Minimum optical phonon frequency, mean nearest-neighbour distance and maximum zone-centre phonon frequency without LO shift for crystals of space group Pmmm

Listed below are 12 crystals of space group Pmmm with their minimum optical phonon frequency, mean nearest-neighbour distance and maximum zone-centre phonon frequency without LO shift. All values were calculated with MACE-MPA-0, using MACE 0.3.16.

```
crystal     min. optical phonon at Γ (cm⁻¹)  mean nearest-neighbour distance (Å)  max. phonon at Γ, no LO shift (cm⁻¹)
MgCuSO                               −312.6                               2.1628                                 573.0
Si2GeSnS8                            −208.0                               2.3452                                 360.0
SrCaZrMnO6                           −164.8                               2.1253                                 776.8
Mg3SiTe                              −149.2                               2.6560                                 471.6
ZrTaV2Si4                            −125.6                               2.5591                                 362.8
TaNbV2Si4                            −105.8                               2.5290                                 354.3
Al7Cu4Ru                              −80.2                               2.5310                                 434.0
Ti3WSi2Ge2                            −72.7                               2.5871                                 328.0
Ga2Co3Ag3                              60.2                               2.5996                                 218.6
RbMgHBr2                               69.4                               2.5947                                1025.2
Co2Ni3Pt3                              91.2                               2.5878                                 225.8
TiCoCuPt                              138.1                               2.6020                                 265.5
```

As a rule, though with exceptions, a crystal with a higher minimum optical phonon frequency here also has a larger mean nearest-neighbour distance. Ti3WSi2Ge2 goes against this. Its minimum optical phonon frequency is higher than that of Mg3SiTe (−72.7 cm⁻¹ against −149.2 cm⁻¹), yet its mean nearest-neighbour distance is smaller (2.5871 Å against 2.6560 Å). Mg3SiTe has the largest mean nearest-neighbour distance in the table, at 2.6560 Å, and SrCaZrMnO6 the smallest, at 2.1253 Å.

The table lists imaginary frequencies as negative values. Where one appears, the structure is not stable in this form.